This page collects calculated values of net spin moment per atom and Fermi velocity for 9 crystals of three elements. All calculations were carried out in VASP 6.6.1 with PBE.

\begin{tabular}{lrrr}
\hline
crystal & structure & net moment per atom (μB) & mean Fermi velocity (×10⁵ m/s) \\
\hline
TiAl2Rh & I4/mmm & 0.3 & 2.250 \\
GaCo2Sn & P4/mmm & 0.3 & 4.600 \\
AlCoAg & R3m & 0.4 & 3.277 \\
CoCu2Ag & C2/m & 0.4 & 2.980 \\
Co2NiCu & Pmm2 & 1.0 & 2.566 \\
Sr2NdIn & Heusler & 1.1 & 1.060 \\
Co2NiPd & P-6m2 & 1.2 & 2.994 \\
Mn2PbSb & P-6m2 & 1.6 & 4.904 \\
Fe2NiPt & C2/m & 1.6 & 3.111 \\
\hline
\end{tabular}

CoCu2Ag and Co2NiPd have nearly the same Fermi velocity (2.980 ×10⁵ m/s and 2.994 ×10⁵ m/s) but clearly different net spin moments per atom (0.4 μB and 1.2 μB). No clear relation between the Fermi velocity and the net spin moment per atom is apparent in this table. A mean net spin moment per atom of 1.3 μB is found for the 3 crystals that contain nickel, against 0.7 μB for all other entries.